Table of electron affinity, ionisation energy and energy above the bulk for sheets that contain sulfur

For 7 sheets that contain sulfur, the table gives the electron affinity, ionisation energy and energy above the bulk, all calculated in VASP 6.6.1 at the rev-vdW-DF2 level.

| crystal | form | electron affinity (eV) | ionisation energy (eV) | energy above the bulk (J/m²) |
|---|---|---|---|---|
| SnS | 3 layers | 3.6 | 4.59 | 0.52 |
| GePbS3 | 2 layers | 4.2 | 6.07 | 0.41 |
| Pt2Se3S | single layer | 4.6 | 5.99 | 0.41 |
| ZrS3 | 2 layers | 5.1 | 6.13 | 0.33 |
| CrCoS2Br2 | 2 layers | 5.8 | 5.84 | 0.27 |
| SrBiS2F | 2 layers | 4.7 | 5.40 | 0.57 |
| PdPtS4 | 2 layers | 5.5 | 5.77 | 0.44 |

- Crystals with a higher energy above the bulk tend to have a lower ionisation energy.
- Not every pair fits. The energy above the bulk of GePbS3 is higher than that of CrCoS2Br2 (0.41 J/m² against 0.27 J/m²), and still the ionisation energy of GePbS3 is higher (6.07 eV against 5.84 eV).
- The highest energy above the bulk in the table belongs to SrBiS2F, at 0.57 J/m², and the lowest energy above the bulk belongs to CrCoS2Br2, at 0.27 J/m².